In this example, 13 crystals of space group P-62m that contain palladium are compared. Their volume per atom, density and formation energy were calculated with SevenNet-l3i5, using SevenNet 0.13.0.

| crystal | volume per atom (Å³) | density (g/cm³) | formation energy (eV/atom) |
|---|---|---|---|
| PdIrGe | 15.4 | 13.32 | -0.3187 |
| PdPtGe | 15.8 | 13.12 | -0.4974 |
| PdPtSi | 14.7 | 12.37 | -0.7043 |
| Pd6SiGe2 | 15.1 | 9.91 | -0.5831 |
| CoPdGe | 13.8 | 9.58 | -0.3252 |
| NiPdGe | 13.9 | 9.50 | -0.4284 |
| Zr3Al3PdIr2 | 17.6 | 8.84 | -0.9005 |
| Co2NiPdP2 | 11.9 | 8.03 | -0.3609 |
| Zr3CuPd3Si2 | 16.8 | 7.83 | -0.8216 |
| Zr3Cu3PdSi2 | 16.0 | 7.23 | -0.6156 |
| Zr3Al3PdRh2 | 17.6 | 6.99 | -0.8378 |
| Zr3Al3Ag2Pd | 18.6 | 6.72 | -0.4766 |
| YAlPd | 20.2 | 6.10 | -0.8907 |

The lowest formation energy in this set, -0.9005 eV/atom, belongs to Zr3Al3PdIr2, and the highest formation energy, -0.3187 eV/atom, belongs to PdIrGe. As a rule, crystals with a higher formation energy are seen to have a smaller volume per atom, although there are exceptions. Not all crystals follow the trend, as Zr3Al3Ag2Pd and PdPtSi show. The formation energy is higher for Zr3Al3Ag2Pd (-0.4766 eV/atom versus -0.7043 eV/atom), but the volume per atom of Zr3Al3Ag2Pd, 18.6 Å³, is larger than that of PdPtSi, 14.7 Å³.